**Computed formation energy and density, crystals of space group R3**

The table lists the formation energy and density of 19 crystals of space group R3, calculated with LDA in SIESTA.

\begin{tabular}{lrr}
\hline
crystal & formation energy (eV/atom) & density (g/cm³) \\
\hline
LiTa2AgO6 & -2.7443 & 8.580 \\
Mg6TeSe5 & -1.1841 & 3.430 \\
Co6NiPdSi8 & -0.6917 & 7.147 \\
InBN2 & -0.5159 & 5.306 \\
PtIClO8 & -0.1025 & 5.388 \\
ZrHfTiTe6 & -0.8159 & 7.370 \\
GaIn6As7 & -0.2415 & 5.635 \\
VCr3Si4 & -0.3844 & 5.613 \\
InBP2 & 0.2501 & 4.023 \\
GaIn6Sb7 & -0.0993 & 5.772 \\
ZrHfTiSe6 & -1.3175 & 6.506 \\
Ti2Al9NiPt3 & -0.5324 & 6.765 \\
Li7TaO6 & -2.5311 & 4.338 \\
Cd2SiGeO6 & -2.1731 & 6.568 \\
ScAlGa2O6 & -3.0447 & 5.305 \\
Sc2GaInO6 & -3.0241 & 5.538 \\
KLi3Nb4O12 & -3.0087 & 4.696 \\
Na2TaNbO6 & -3.0654 & 6.003 \\
Cr2SiGeTe6 & -0.0417 & 6.126 \\
\hline
\end{tabular}

The formation energy gives no clear guide to the density here. The highest density belongs to LiTa2AgO6, at 8.580 g/cm³, and the lowest density to Mg6TeSe5, at 3.430 g/cm³.